**Calculated refractive index, birefringence and effective electron mass of crystals that contain oxygen**

The table lists the refractive index, birefringence and effective electron mass of 6 crystals that contain oxygen, calculated with r2SCAN+D3(BJ) in the unnamed code. The crystal structures were relaxed beforehand with a different method, r2SCAN.

```
crystal           long-wavelength refractive index  birefringence, extraordinary less ordinary index  electron mass (mₑ)
Mg2GeSnO6 (R3)                               1.869                                             -0.09                0.33
Al3InO6 (R-3)                                1.804                                             -0.10                0.39
HfZnO3 (R-3)                                 2.080                                             -0.12                0.41
Ca2AuBrO2 (R-3m)                             2.007                                             -0.04                0.56
Cs3NbO8 (I-42m)                              1.677                                              0.00                2.06
Na3NbO8 (I-42m)                              1.660                                              0.05                2.47
```

The effective electron mass ranges from 0.33 mₑ for Mg2GeSnO6 to 2.47 mₑ for Na3NbO8. In this table, effective electron mass and birefringence tend to rise together. Against this tendency, HfZnO3 combines a larger effective electron mass than Mg2GeSnO6 (0.41 mₑ against 0.33 mₑ) with a birefringence that is lower (-0.12 against -0.09).